All entries are calculated values: the elastic constant C13, volume per atom and elastic constant C11 of 11 crystals that contain magnesium, computed with PBEsol using the unnamed plane-wave code.

```
crystal             C13 (GPa)  volume per atom (Å³)  C11 (GPa)
MgCd4Te5 (R3m)          27.40                 34.00       62.4
Mg2Cd3Te5 (I-4m2)       33.63                 33.84       60.6
NaMgBi (P4/nmm)         13.52                 28.55       58.7
MgCu2GeTe4 (I-42m)      42.79                 27.85       68.7
BaMgAl3 (I-4m2)         32.50                 24.44       82.4
MgHgS2 (I-42d)          52.74                 23.85       69.5
KMgScN2 (P-4m2)          9.78                 18.85      126.8
Mg2TaPt3 (P4/mmm)      120.99                 15.56      308.2
MgZr2IN3 (P4/mmm)       30.33                 15.17      311.2
MgCdO2 (P-4m2)         103.00                 13.86      165.6
Mg2ZrTiO6 (P4/mmm)      91.05                 12.25      281.6
```

Volume per atom and elastic constant C11 are negatively correlated in this set: crystals whose volume per atom is larger mostly have a lower elastic constant C11. This does not apply to every pair. MgCd4Te5 has a larger volume per atom than NaMgBi (34.00 Å³ and 28.55 Å³) and nevertheless a higher elastic constant C11 (62.4 GPa and 58.7 GPa). The comparison of Mg2TaPt3 with MgCdO2 also departs from the trend. Although the volume per atom of Mg2TaPt3 is larger (15.56 Å³ compared with 13.86 Å³), its elastic constant C11 of 308.2 GPa is higher than the 165.6 GPa found for MgCdO2. Whether each of these crystals can actually be made is not established by such calculations. Some are known only on paper.